Formation energy and volume per atom of crystals of three elements

For 10 crystals of three elements, the formation energy and volume per atom were calculated at the MACE-MPA-0 level using MACE. The results are collected in the following table.

<table>
<tr><th>crystal</th><th>structure</th><th>formation energy (eV/atom)</th><th>volume per atom (Å³)</th></tr>
<tr><td>ScInN2</td><td>P-3m1</td><td>-0.822</td><td>12.28</td></tr>
<tr><td>WSiC</td><td>I4mm</td><td>0.368</td><td>12.42</td></tr>
<tr><td>LiNbO3</td><td>Amm2</td><td>-2.555</td><td>13.10</td></tr>
<tr><td>InCuO2</td><td>P4mm</td><td>-0.876</td><td>13.44</td></tr>
<tr><td>Ta3NbRh12</td><td>Im-3m</td><td>-0.589</td><td>14.89</td></tr>
<tr><td>ZnSiS3</td><td>R3c</td><td>-0.377</td><td>17.44</td></tr>
<tr><td>Si4Ge5Sn</td><td>R3m</td><td>0.060</td><td>23.11</td></tr>
<tr><td>HfSiO4</td><td>P6_3mc</td><td>-3.188</td><td>23.42</td></tr>
<tr><td>La2InCu2</td><td>P4/mbm</td><td>-0.349</td><td>24.36</td></tr>
<tr><td>In5As4P</td><td>R3m</td><td>-0.240</td><td>29.06</td></tr>
</table>

Within this set, the volume per atom does not follow the formation energy in any clear way. At one end of the formation energy range stands WSiC with 0.368 eV/atom. At the other end stands HfSiO4 with -3.188 eV/atom. The mean formation energy is -2.206 eV/atom over the 3 crystals that contain oxygen and -0.278 eV/atom over the rest.